### Crystals that contain silicon: computed density of states near the Fermi level, formation energy and density

For 9 crystals that contain silicon we compute the density of states near the Fermi level, formation energy and density with r2SCAN in the unnamed plane-wave code. The table gives the values.

```
crystal             DOS within 0.2 eV of the Fermi level (states/eV per atom)  formation energy (eV/atom)  density (g/cm³)
ZrTi3Si4 (Pmmm)                                                         0.496                      -0.522            4.713
La2AlSi (Amm2)                                                          0.859                      -0.656            4.997
HfTiSi (P-62m)                                                          0.469                      -0.804            8.232
TaWSi4 (Cmmm)                                                           0.221                      -0.341            9.480
WSi2 (fluorite)                                                         0.733                       0.602            7.933
Nb2VSi6 (C222)                                                          0.404                      -0.489            5.367
SiC (NiAs type)                                                         0.073                       0.495            4.008
Zr3Si (Cu3Au type)                                                      0.844                      -0.383            6.285
TiMoSi (P3m1)                                                           0.539                      -0.045            5.966
```

Comparing the density of states near the Fermi level with the formation energy, we see no consistent pattern. The density of states near the Fermi level spans from 0.073 states/eV per atom for SiC to 0.859 states/eV per atom for La2AlSi.